Crystals that contain aluminium and their calculated volume per atom and density

For 14 crystals that contain aluminium, the volume per atom and density given in the table were obtained from PBE calculations performed with VASP 6.6.1. Unlike the other columns, the mean atomic mass was obtained from the formula rather than from the calculations.

\begin{tabular}{lrrrr}
\hline
crystal & structure & mean atomic mass (u) & volume per atom (Å³) & density (g/cm³) \\
\hline
Zr4AlGeC2 & P-6m2 & 61.1 & 17.04 & 6.0 \\
AlInB4Sb6 & Cm & 76.3 & 22.94 & 5.5 \\
Al2Ga2P3N & C2 & 37.5 & 17.94 & 3.5 \\
AlGa2InO6 & R3 & 37.7 & 10.43 & 6.0 \\
AlGa5As6 & Cm & 68.8 & 23.70 & 4.8 \\
TiAlNi2 & Heusler & 48.1 & 12.81 & 6.2 \\
Y3Al3InSbN8 & Pm & 43.5 & 14.31 & 5.1 \\
YScAlIn2N5 & Imm2 & 46.1 & 12.25 & 6.2 \\
AlGa4In3Sb8 & P3m1 & 101.5 & 32.45 & 5.2 \\
Al4InSb5 & R3m & 83.2 & 31.41 & 4.4 \\
Al2Cu5Ag & Amm2 & 59.9 & 13.35 & 7.5 \\
Ti3Ta3Al2C4 & P-3m1 & 65.7 & 13.10 & 8.3 \\
AlAuPt10As2 & Pmmm & 166.0 & 16.35 & 16.9 \\
AlGa3Bi2Sb2 & C2 & 112.2 & 31.73 & 5.9 \\
\hline
\end{tabular}

Across the table, the volume per atom generally follows the mean atomic mass: where the mean atomic mass is higher, the volume per atom is usually larger too. This trend does not hold for every pair, however. Of Ti3Ta3Al2C4 and Al2Ga2P3N, Ti3Ta3Al2C4 has the higher mean atomic mass (65.7 u against 37.5 u), yet its volume per atom (13.10 Å³) is smaller than that of Al2Ga2P3N (17.94 Å³). An additional exception appears for AlAuPt10As2 and AlGa5As6, where the higher mean atomic mass belongs to AlAuPt10As2 (166.0 u, as opposed to 68.8 u) even though the volume per atom of AlAuPt10As2 is smaller (16.35 Å³ compared with 23.70 Å³).